**Calculated maximum gap near the Fermi level and maximum atomic spin moment for point defects in crystals that contain aluminium**

With WC in GPAW, the maximum gap near the Fermi level and maximum atomic spin moment were calculated for 9 point defects in crystals that contain aluminium. The results are listed in the table. The crystal structures were relaxed beforehand with PBE. This is a different method.

```
crystal     crystal structure                                      defect  max. gap near the Fermi level (eV)  max. spin moment of an atom (μB)
ScAlO3                    R32                                     16.7% F                                 3.6                              0.34
AlGa3O6                    Cm  Ga vacancy (site 1 of 3), cell of 29 atoms                                 2.5                              0.30
AlInCdO4                  R3m                  Ag-doped, cell of 28 atoms                                 0.4                              0.30
Al3InO6                    R3  Al vacancy (site 2 of 3), cell of 39 atoms                                 2.9                              0.23
Al3GaP4                 P-43m          Al-on-P antisite, cell of 32 atoms                                 0.3                              0.19
Al5GaN6                  P31m                   C-doped, cell of 36 atoms                                 2.8                              0.18
Al3Ga2InP6               P31m                Al vacancy, cell of 35 atoms                                 1.3                              0.13
ZnAl2Se4                  I-4                  Ge-doped, cell of 35 atoms                                 1.2                              0.12
Al2GaInO6                  R3                  Cd-doped, cell of 40 atoms                                 2.7                              0.08
```

A clear link between maximum atomic spin moment and maximum gap near the Fermi level is not seen here. Of all entries, the maximum gap near the Fermi level of ScAlO3 with 16.7% F is largest (3.6 eV). That of the Al-on-P antisite in Al3GaP4 is smallest (0.3 eV). A mean maximum gap near the Fermi level of 2.4 eV is obtained for the 5 crystals that contain oxygen. The remaining crystals give 1.4 eV.